# Crystals that contain indium: formation energies

The formation energies of 15 crystals that contain indium were computed with PBEsol in SIESTA. The table collects the results. The column for mean atomic mass is derived from the formula alone.

```
crystal              mean atomic mass (u)  formation energy (eV/atom)
ScAlIn2O6 (R3)                       39.8                      -2.481
Al2InP2N (Pm)                        40.8                      -0.483
YSc3InN5 (I4mm)                      40.9                      -1.779
Y2Sc2GaIn2N7 (Imm2)                  47.5                      -1.244
Y4AlInN6 (P3m1)                      48.5                      -1.439
Ga2In2AsP3 (Pm)                      67.1                      -0.239
AlGaIn4As6 (Cm)                      83.8                      -0.252
Ga2InSb3 (C222_1)                   103.3                      -0.100
AlIn2Sb3 (Pm)                       103.7                      -0.080
GaIn3Sb3As (Amm2)                   106.8                      -0.120
In5Sb3As2 (I-4m2)                   108.9                      -0.114
In7Au4Sn (P-43m)                    142.5                      -0.195
In2Au2Pd (P-3m1)                    146.0                      -0.174
InAu4Sb (R3)                        170.7                      -0.033
LuInAu2 (Heusler)                   170.9                      -0.712
```

Of all entries, InAu4Sb has the highest formation energy (-0.033 eV/atom). ScAlIn2O6 has the lowest (-2.481 eV/atom). The formation energy tends to be higher in crystals whose mean atomic mass is higher. For LuInAu2 and Ga2InSb3 the order is not as expected. LuInAu2 has a higher mean atomic mass (170.9 u against 103.3 u) and a lower formation energy (-0.712 eV/atom against -0.100 eV/atom). In2Au2Pd and AlIn2Sb3 are also an exception. In2Au2Pd has the higher mean atomic mass (146.0 u against 103.7 u), yet its formation energy is lower (-0.174 eV/atom against -0.080 eV/atom). The mean atomic mass of Al2InP2N (40.8 u) is close to that of YSc3InN5 (40.9 u). The formation energy, however, is -0.483 eV/atom for Al2InP2N and -1.779 eV/atom for YSc3InN5.